Using Quantum ESPRESSO at the PBE level, I obtained the band gaps of 6 crystals of space group P4mm, as listed below. Before these calculations, I relaxed the crystal structures with PBE+D3(BJ). Unlike the other columns, the mean atomic mass comes from the formula and not from any calculation.

| crystal | mean atomic mass (u) | band gap (eV) |
|---|---|---|
| ZnSnO2 | 54.0 | 1.488 |
| AlBiO3 | 56.8 | 1.975 |
| CdSnO2 | 65.8 | 0.543 |
| Zn2HgAsP | 87.4 | 0.000 |
| Zn2HgSbP | 96.8 | 0.000 |
| Zn2HgBiP | 114.3 | 0.000 |

In most cases, the crystal with the higher mean atomic mass has the smaller band gap. I note an exception in AlBiO3 and ZnSnO2: AlBiO3 has the higher mean atomic mass (56.8 u, against 54.0 u for ZnSnO2), while its band gap of 1.975 eV is larger than the 1.488 eV of ZnSnO2. Of the crystals in the table, 3 contain oxygen. Their mean band gap is 1.335 eV, against 0.000 eV for the remaining ones.